**Calculated density, volume per atom and band gap of crystals of space group P2_1/c**

The following table gathers calculated values of the density, volume per atom and band gap for 7 crystals of space group P2_1/c. All of them come from rev-vdW-DF2 calculations carried out in CP2K.

| crystal | density (g/cm³) | volume per atom (Å³) | band gap (eV) |
|---|---|---|---|
| PdPtTe4 | 8.8 | 25.54 | 0.0 |
| PdPtSe4 | 7.6 | 22.58 | 0.0 |
| PdPtS4 | 6.0 | 19.75 | 0.3 |
| OsAsS | 9.9 | 16.67 | 1.2 |
| FeAsS | 6.2 | 14.49 | 0.7 |
| H3CCl | 1.3 | 12.67 | 5.3 |
| ZrHfO4 | 7.3 | 12.62 | 3.6 |

For the 3 crystals that contain palladium, the band gap averages 0.1 eV. The other crystals in the table average 2.7 eV. There is a general tendency for the band gap to be smaller where the volume per atom is larger. One exception is OsAsS: its volume per atom of 16.67 Å³ is larger than that of FeAsS (14.49 Å³), but its band gap, 1.2 eV, is larger than the 0.7 eV of FeAsS.